Point defects in crystals that contain oxygen compared by maximum atomic spin moment and defect formation energy

What this table holds is the maximum atomic spin moment and defect formation energy of 8 point defects in crystals that contain oxygen. None of it is measured: every value comes from PBEsol calculations run in the unnamed code.

| crystal | crystal structure | defect | max. spin moment of an atom (μB) | defect formation energy (eV) |
|---|---|---|---|---|
| CaTiO3 | cubic perovskite | Ti-on-Ca antisite, cell of 40 atoms | 1.412 | 4.622 |
| LaScFeBiO6 | R3 | O vacancy (4-fold site), cell of 29 atoms | 3.526 | 4.075 |
| Zn3TeO6 | R3 | Te vacancy, cell of 39 atoms | 0.521 | 11.383 |
| MgSiO3 | R3c | Mg vacancy, cell of 39 atoms | 0.204 | 8.264 |
| Th2CeO6 | Immm | Ce vacancy, cell of 35 atoms | 0.362 | 17.067 |
| SrSc2ZrO6 | Pmc2_1 | Sc interstitial, cell of 41 atoms | 0.203 | 5.311 |
| MnCr2O4 | spinel | Cr vacancy, cell of 27 atoms | 3.623 | 2.547 |
| ScTaO4 | P2/c | Ta-on-Sc antisite, cell of 24 atoms | 0.379 | 4.607 |

On the whole, the larger the maximum atomic spin moment, the lower the defect formation energy, as a rule rather than without fail. An exception is the Te vacancy in Zn3TeO6: its maximum atomic spin moment is larger than that of the Sc interstitial in SrSc2ZrO6 (0.521 μB against 0.203 μB), yet its defect formation energy is higher (11.383 eV against 5.311 eV). If you run down the column, the Cr vacancy in MnCr2O4 has the largest maximum atomic spin moment at 3.623 μB, and the Sc interstitial in SrSc2ZrO6 has the smallest at 0.203 μB.